**Formation energy and effective hole mass of crystals of space group Cm that contain phosphorus from calculation**

The formation energy and effective hole mass shown in the table for 10 crystals of space group Cm that contain phosphorus are not measured but computed, using PBEsol as implemented in VASP.

| crystal | formation energy (eV/atom) | hole mass (mₑ) |
|---|---|---|
| Al6GaP7 | −0.5484 | 0.32 |
| B8P3N5 | −0.5425 | 0.32 |
| Al5As2P3 | −0.5140 | 0.30 |
| AlB3P2N2 | −0.5078 | 0.43 |
| Al5GaAs4P2 | −0.4514 | 0.25 |
| Al3Ga5As4P4 | −0.4034 | 0.19 |
| Al2Ga5InP8 | −0.4022 | 0.30 |
| Al3In3AsP5 | −0.3563 | 0.29 |
| AlGaIn3AsP4 | −0.2905 | 0.17 |
| Ga3In3AsP5 | −0.2503 | 0.13 |

- The two ends of the table in effective hole mass are AlB3P2N2, with 0.43 mₑ, and Ga3In3AsP5, with 0.13 mₑ, the former having the largest effective hole mass and the latter the smallest effective hole mass.
- A general trend links the two properties, in that a higher formation energy usually comes with a smaller effective hole mass.
- A counterexample is provided by Al2Ga5InP8, whose formation energy of −0.4022 eV/atom is higher than the −0.4514 eV/atom of Al5GaAs4P2, while its effective hole mass (0.30 mₑ) is nevertheless larger than the 0.25 mₑ of Al5GaAs4P2.
- Among the crystals in the table, 6 contain arsenic. Their mean effective hole mass is 0.22 mₑ, whereas the mean for the others is 0.34 mₑ.